# Table of mean nearest-neighbour distance and density for crystals that contain sodium

UPET was used with PET-OMat-S to calculate the mean nearest-neighbour distance and density of 17 crystals that contain sodium. The table gives the results. The mean atomic mass comes from the formula alone. No calculation is needed for it.

\begin{tabular}{lrrr}
\hline
crystal & mean nearest-neighbour distance (Å) & density (g/cm³) & mean atomic mass (u) \\
\hline
NaBH4 (P4\_2/nmc) & 1.43 & 1.13 & 6.3 \\
NaLiI6O16 (P-4) & 1.89 & 4.44 & 43.6 \\
Na2VF6 (C2/m) & 1.96 & 2.61 & 23.4 \\
NaMnFeO4 (Imma) & 2.00 & 4.04 & 28.3 \\
NaLiTiCoO4 (Cm) & 2.04 & 4.05 & 25.1 \\
K2NaCrF6 (Fm-3m) & 2.19 & 2.96 & 26.7 \\
Na3InF6 (Fm-3m) & 2.29 & 3.14 & 29.8 \\
NaVSe2 (R-3m) & 2.69 & 4.54 & 58.0 \\
Na2SnCl6 (Fm-3m) & 2.70 & 2.51 & 41.9 \\
NaCu2 (cubic Laves) & 2.70 & 5.30 & 50.0 \\
Na2InCuP2 (P-4m2) & 2.73 & 3.93 & 47.7 \\
NaBiSeS (R3m) & 2.91 & 5.48 & 85.8 \\
NaPdPb (Fmmm) & 2.92 & 8.11 & 112.2 \\
NaBiSe2 (Imma) & 2.97 & 6.00 & 97.5 \\
NaInTe2 (I4/mcm) & 3.04 & 5.05 & 98.3 \\
NaMnBi (P4/nmm) & 3.04 & 5.85 & 95.6 \\
NaBiTe2 (R-3m) & 3.20 & 6.01 & 121.8 \\
\hline
\end{tabular}

NaPdPb has the highest density in the table, at 8.11 g/cm³. NaBH4 has the lowest, at 1.13 g/cm³. In most pairs of crystals, the one with the higher density also has the higher mean atomic mass.

NaLiTiCoO4 is an exception. Its density is higher than that of Na2SnCl6, 4.05 g/cm³ against 2.51 g/cm³. Yet its mean atomic mass is lower, 25.1 u against 41.9 u. Na2SnCl6 has the heavier atoms, yet it is the less dense of the two. Its atoms take up more room: 27.7 Å³ per atom against 10.3 Å³ for NaLiTiCoO4. That accounts for it, since density is mean atomic mass over volume per atom. NaBiSeS and NaInTe2 form another exception. NaBiSeS has the higher density, 5.48 g/cm³ against 5.05 g/cm³. Its mean atomic mass is nonetheless lower, 85.8 u against 98.3 u. The atoms of NaInTe2 are heavier than those of NaBiSeS. NaInTe2 is still less dense. The reason is space. Its volume per atom is 32.3 Å³, while that of NaBiSeS is 26.0 Å³. Density is mass per atom over volume per atom, so the larger volume wins. Averaged over the 4 crystals that contain bismuth, the density is 5.83 g/cm³. Averaged over the others, it is 3.99 g/cm³.